# Calculated band gaps of crystals that contain sulfur

The table below lists the band gaps of 11 crystals that contain sulfur, as calculated with HSEsol in VASP 6.6.1. Prior to these calculations, the structures had been relaxed using PBE+D3(BJ). Unlike the other columns, the mean atomic mass is obtained directly from the composition.

```
crystal    structure  mean atomic mass (u)  band gap (eV)
SnS2       CdI2 type                    61          1.990
Se5S4             P1                    58          1.717
Ga4Se3S         P3m1                    68          1.679
SiPbS4         P-4m2                    61          1.538
WSeS          P6_3mc                    98          1.310
W2Mo2SeS7         Cm                    72          1.262
SnSeS          P-3m1                    77          1.156
In4TeSe2S       P3m1                    97          0.820
Mo2TeSe2S        R3m                    85          0.762
GaS        NiAs type                    51          0.000
NbMoSe2S2         Pm                    68          0.000
```

A mean band gap of 0.675 eV is obtained for the 3 crystals that contain molybdenum, compared with 1.276 eV for the others. Within this set, the mean atomic mass cannot be inferred from the band gap in any clear way.